Here are 8 crystals with the rock-salt structure with their transverse speed of sound and lattice parameter a. The values were calculated with PET-OMAD-S, using UPET. I should add that the mean atomic mass was not calculated in the runs. You get it from the formula alone.

```
crystal	transverse speed of sound (km/s)	a (Å)	mean atomic mass (u)
YBi	2.0	6.2359	149
TaGe	2.0	5.1953	127
CsBr	1.2	7.1879	106
RbI	1.2	7.2947	106
YSb	2.4	6.1148	105
YAs	2.9	5.7493	82
InC	3.3	4.7745	63
SiC	8.4	4.0367	20
```

On the whole, the transverse speed of sound goes down as the lattice parameter a goes up: where the lattice parameter a is larger, the transverse speed of sound is mostly lower. Compare YSb with TaGe: the lattice parameter a is 6.1148 Å for YSb and 5.1953 Å for TaGe, so YSb has the larger lattice parameter a. Even so, its transverse speed of sound of 2.4 km/s is higher than the 2.0 km/s of TaGe.